Here are 10 films with (010) faces with their surface energy and mean nearest-neighbour distance. The values come from MACE-MPA-0 calculations run in MACE 0.3.16.

```
crystal,crystal structure,film,surface energy (J/m²),mean nearest-neighbour distance (Å)
SnPbTe2(010),C2/m,9.2 Å,0.2,3.0249
ZrPtGe2(010),Pmn2_1,12.5 Å,1.1,2.6149
HfTiSi2(010),Pmc2_1,10.2 Å,2.2,2.5032
Sb2As2Te3S3(010),C2/m,8.0 Å,0.1,2.4835
PdPtSi2(010),Pmc2_1,12.2 Å,1.7,2.4138
YScInN3(010),Imm2,4.7 Å,0.9,2.2527
Zr2NbMoC4(010),C2/m,4.8 Å,2.9,2.1768
HfNbO4(010),Pmmn,7.2 Å,0.8,1.9974
Ta2NbN3(010),Imm2,4.5 Å,2.3,1.9500
GaBSO2(010),Ima2,9.0 Å,0.3,1.6605
```

Surface energy and mean nearest-neighbour distance show no clear connection in this set of crystals. Of all the crystals here, Sb2As2Te3S3(010) has the lowest surface energy, 0.1 J/m², and Zr2NbMoC4(010) the highest, 2.9 J/m².